**Maximum atomic spin moment and defect formation energy for a set of point defects in crystals that contain tellurium**

Calculations with PBE, performed in VASP 6.6.1, provide the maximum atomic spin moment and defect formation energy of the 7 point defects in crystals that contain tellurium gathered in the following table.

| crystal | crystal structure | defect | max. spin moment of an atom (μB) | defect formation energy (eV) |
|---|---|---|---|---|
| ZnTe | I-4m2 | Zn vacancy, −1% biaxial strain in the (001) plane, cell of 31 atoms | 0.0 | 1.096 |
| K5Te3 | I4/m | K vacancy (15-fold site), cell of 31 atoms | 0.1 | 2.331 |
| Bi2Te2Se | – | Bi-on-Te antisite, sheet, cell of 35 atoms | 0.1 | 1.352 |
| Ga2TeSe | – | Ga-on-Se antisite, sheet, cell of 36 atoms | 0.1 | 2.508 |
| MgTe | Cmc2_1 | Mg vacancy, +1.5% biaxial strain in the (10-10) plane, cell of 31 atoms | 0.2 | 4.022 |
| ZnCd3Te2Se2 | Cmm2 | Te-on-Zn antisite, cell of 32 atoms | 0.6 | 2.688 |
| Zr6MnTe2 | P-62m | Mn-on-Te antisite, cell of 27 atoms | 3.2 | 2.656 |

The highest defect formation energy in the table belongs to the Mg vacancy in MgTe (4.022 eV), and the lowest to the Zn vacancy in ZnTe (1.096 eV). In most cases, a crystal with a larger maximum atomic spin moment than another also has a higher defect formation energy. An example of an exception is provided by the Mn-on-Te antisite in Zr6MnTe2 and the Mg vacancy in MgTe. The maximum atomic spin moment is larger for the Mn-on-Te antisite in Zr6MnTe2 (3.2 μB) than for the Mg vacancy in MgTe (0.2 μB), but the defect formation energy is lower for the Mn-on-Te antisite in Zr6MnTe2, at 2.656 eV against 4.022 eV.

Each defect is treated as neutral, and its energy is defined relative to the pure elements, with which atoms are exchanged.